## A look at the mean nearest-neighbour distance and density of crystals that contain germanium

For this comparison I took 9 crystals that contain germanium and calculated their mean nearest-neighbour distance and density with MACE-MPA-0, using MACE. Unlike the other values, the mean atomic mass comes straight from the chemical formula.

```
crystal             mean nearest-neighbour distance (Å)  mean atomic mass (u)  density (g/cm³)
Si9Ge (Cm)                                       2.3693                 32.54              2.6
HfSiGeS6 (P2)                                    2.2035                 52.40              2.7
Si5Ge3 (Amm2)                                    2.3855                 44.79              3.5
Ti3GeO8 (C222)                                   1.9296                 28.69              4.1
ZnGeSn2O4 (Cm)                                   2.0751                 54.93              5.4
GeSb2Se4 (I-4m2)                                 2.8201                 90.29              5.7
HfSi2GeO8 (C222)                                 1.8309                 36.27              5.7
CoNi3Ge4 (R3)                                    2.4379                 65.69              8.6
Hf2Ni2SiGe (P-4m2)                               2.5104                 95.85              9.7
```

If I sort the table by mean nearest-neighbour distance, GeSb2Se4 comes out on top at 2.8201 Å and HfSi2GeO8 at the bottom at 1.8309 Å. I see a general tendency for the mean atomic mass to be higher when the mean nearest-neighbour distance is larger. It is a tendency, not a law. The rule does not hold for Si9Ge compared with ZnGeSn2O4. Its mean nearest-neighbour distance is larger (2.3693 Å versus 2.0751 Å), but its mean atomic mass is lower (32.54 u versus 54.93 u). A calculation of this kind cannot settle whether every crystal here can be made, and a few of them exist only on paper.